## Table of defect formation energy and maximum shift of a host atom for point defects in crystals that contain platinum

The table below lists defect formation energy and maximum shift of a host atom for 14 point defects in crystals that contain platinum, all calculated with PET-MAD-S 1.6 in UPET 0.3.1.

| crystal | crystal structure | defect | defect formation energy (eV) | max. shift of a host atom (Å) |
|---|---|---|---|---|
| Al3Cu3AgPt5 | P2/m | Ag-on-Cu antisite (next to 2 Ag, 4 Al and 6 Pt), cell of 24 atoms | 0.63 | 0.131 |
| LuPtBi | half-Heusler | Bi-on-Pt antisite, cell of 24 atoms | 4.97 | 0.233 |
| PdPtTe4 | P2_1/c | Ar interstitial, cell of 25 atoms | 3.79 | 2.509 |
| GaIn3Pt2 | P-4m2 | Ga interstitial, cell of 25 atoms | 1.19 | 0.207 |
| LiAl2Pt | Heusler | Al-on-Pt antisite, cell of 32 atoms | 3.34 | 0.084 |
| Ti3PtSi4 | Pm | Si vacancy (site 3 of 4), cell of 31 atoms | 0.96 | 0.158 |
| PtSiS | P2_13 | Si vacancy, cell of 23 atoms | 3.95 | 0.139 |
| Ni3Pt3Sb2 | P-4m2 | Sb vacancy (next to 8 Ni and 4 Pt), cell of 31 atoms | 1.61 | 0.186 |
| HfPtSi2 | Pmn2_1 | Hf vacancy, cell of 31 atoms | 2.19 | 0.224 |
| PdPt3Si4 | Pm | H interstitial, cell of 33 atoms | 1.49 | 0.208 |
| ThPt2Si2 | Immm | Si-on-Pt antisite, −1.2% biaxial strain in the (100) plane, cell of 25 atoms | 2.10 | 0.082 |
| PtSe2 | – | Pt-on-Se antisite, sheet, cell of 36 atoms | 3.78 | 0.048 |
| PdPt5Si5Ge | P4mm | Si vacancy (site 3 of 5), cell of 47 atoms | 0.43 | 0.178 |
| Al3CuPt | P3m1 | Cu-on-Al antisite (next to 3 Cu and 3 Pt), cell of 30 atoms | 0.84 | 0.077 |

Of the crystals listed, the Ar interstitial in PdPtTe4 has the largest maximum shift of a host atom, 2.509 Å, and the Pt-on-Se antisite in PtSe2 the smallest, 0.048 Å. In this set, the defect formation energy does not follow the maximum shift of a host atom in any recognizable way. A mean maximum shift of a host atom of 0.965 Å holds for the 3 crystals that contain palladium. For the remaining crystals it is 0.143 Å. Neutral defects are assumed throughout, with energies for atoms exchanged with the pure elements.